## Maximum gap near the Fermi level and maximum atomic spin moment of point defects in crystals that contain oxygen

For 7 point defects in crystals that contain oxygen I calculated the maximum gap near the Fermi level and maximum atomic spin moment with PBE, using SIESTA 5.4.2, and collected the results below. The geometries used here were relaxed with r2SCAN first.

| crystal | crystal structure | defect | max. gap near the Fermi level (eV) | max. spin moment of an atom (μB) |
|---|---|---|---|---|
| ScInSi2O7 | C2 | Zn-doped, cell of 44 atoms | 3.725 | 0.140 |
| Si3GeO8 | C2 | Al-doped, cell of 48 atoms | 4.749 | 0.187 |
| Sr3As2O8 | R-3m | Ge-doped, cell of 26 atoms | 3.982 | 0.224 |
| InGaZnO4 | R3m | Ga vacancy, cell of 27 atoms | 1.488 | 0.480 |
| Mg3ZnO4 | Cmmm | Mg vacancy (site 1 of 2), cell of 31 atoms | 3.275 | 0.241 |
| SiGeO4 | C2 | Si vacancy, cell of 35 atoms | 1.887 | 0.824 |
| KAlSiO4 | P6_3 | 12.5% N | 3.629 | 0.782 |

As a rule, though with exceptions, the maximum atomic spin moment is smaller where the maximum gap near the Fermi level is larger. Compare Al-doped Si3GeO8 and Zn-doped ScInSi2O7: Al-doped Si3GeO8 has a maximum gap near the Fermi level of 4.749 eV and Zn-doped ScInSi2O7 one of 3.725 eV, so Al-doped Si3GeO8 has the larger maximum gap near the Fermi level. Its maximum atomic spin moment is larger, though: 0.187 μB for Al-doped Si3GeO8, 0.140 μB for Zn-doped ScInSi2O7. The maximum atomic spin moment runs from 0.140 μB for Zn-doped ScInSi2O7 up to 0.824 μB for the Si vacancy in SiGeO4.